**Calculated lattice parameter b, shear modulus and lattice parameter c for crystals of space group C222_1**

We now look at 6 crystals of space group C222_1. Their lattice parameter b, shear modulus and lattice parameter c, as given below, come from PBE calculations carried out in the unnamed code.

\begin{tabular}{lrrr}
\hline
crystal & b (Å) & shear modulus (GPa) & c (Å) \\
\hline
SiCO4 & 6.341 & 64.87 & 6.3063 \\
SiGeO4 & 7.186 & 31.05 & 7.1193 \\
SnSiO4 & 7.450 & 17.37 & 7.5769 \\
GeSnF4 & 7.584 & 6.04 & 8.4603 \\
SiO2 & 8.898 & 27.88 & 8.3971 \\
BaSrSi4 & 9.456 & 32.98 & 6.6453 \\
\hline
\end{tabular}

SiCO4 has the highest shear modulus of the table, 64.87 GPa. At the other end is GeSnF4, with 6.04 GPa. Crystals with a higher shear modulus mostly have a smaller lattice parameter c, although this is a tendency rather than a strict rule. An exception appears with SiO2 and SnSiO4. The lattice parameter c of SiO2 is larger (8.3971 Å, against 7.5769 Å for SnSiO4), even though SiO2 has the higher shear modulus (27.88 GPa, against 17.37 GPa).